**Comparing crystals that contain sodium by longitudinal speed of sound, Grüneisen parameter, linear thermal expansion coefficient at 300 K and transverse speed of sound**

Below are 6 crystals that contain sodium with their longitudinal speed of sound, Grüneisen parameter, linear thermal expansion coefficient at 300 K and transverse speed of sound, as calculated in VASP 6.6.1 with PBE.

```
crystal,longitudinal speed of sound (km/s),Grüneisen parameter at 300 K,linear thermal expansion at 300 K (×10⁻⁶/K),transverse speed of sound (km/s)
NaF (rock salt),5.66,1.574,33.4,3.34
Na2S (antifluorite),5.36,1.346,26.3,3.15
KNa3F4 (Pm-3m),5.30,2.049,44.5,3.07
KNa3Cl4 (Pm-3m),4.37,1.983,48.1,2.50
NaBr (rock salt),3.34,1.778,44.8,1.92
NaI (rock salt),2.74,1.882,47.3,1.54
```

The linear thermal expansion coefficient at 300 K ranges from 26.3 ×10⁻⁶/K for Na2S up to 48.1 ×10⁻⁶/K for KNa3Cl4. On the whole, the transverse speed of sound and the linear thermal expansion coefficient at 300 K move in opposite directions: a higher transverse speed of sound tends to come with a smaller linear thermal expansion coefficient at 300 K. The trend breaks for NaF and Na2S. NaF has a transverse speed of sound of 3.34 km/s and Na2S one of 3.15 km/s, yet the linear thermal expansion coefficient at 300 K is 33.4 ×10⁻⁶/K for NaF and 26.3 ×10⁻⁶/K for Na2S, so larger for NaF.